## Table: shear modulus, formation energy and transverse speed of sound of crystals of space group C2/c that contain oxygen

The table lists the shear modulus, formation energy and transverse speed of sound of 10 crystals of space group C2/c that contain oxygen, calculated with SevenNet-l3i5 in SevenNet.

\begin{tabular}{lrrr}
\hline
crystal & shear modulus (GPa) & formation energy (eV/atom) & transverse speed of sound (km/s) \\
\hline
LuYSi2O7 & 61.8 & -3.247 & 3.52 \\
Ga2Ge2O7 & 48.2 & -1.717 & 3.18 \\
LuTiSi2O7 & 44.9 & -2.996 & 3.03 \\
Ca2In2O5 & 44.2 & -2.043 & 2.95 \\
LaYSi2O7 & 44.0 & -3.192 & 3.23 \\
ZrHf3O8 & 41.3 & -3.451 & 2.12 \\
MgZnGe2O6 & 38.0 & -1.849 & 2.84 \\
CdSi2SnO6 & 36.8 & -2.106 & 2.78 \\
CaCdSi2O6 & 31.6 & -2.543 & 2.82 \\
MgTeH2O5 & 21.8 & -1.333 & 2.50 \\
\hline
\end{tabular}

The shear modulus mostly increases along with the transverse speed of sound, with some exceptions. Compare CaCdSi2O6 and ZrHf3O8: the transverse speed of sound is 2.82 km/s for CaCdSi2O6 and 2.12 km/s for ZrHf3O8, so CaCdSi2O6 has the higher transverse speed of sound. Its shear modulus is nevertheless lower, at 31.6 GPa against 41.3 GPa. At 3.52 km/s, the transverse speed of sound of LuYSi2O7 is the highest in the set. The transverse speed of sound of ZrHf3O8, 2.12 km/s, is the lowest. Averaged over the 5 crystals that contain silicon, the transverse speed of sound is 3.08 km/s. For the rest of the table the mean is 2.72 km/s.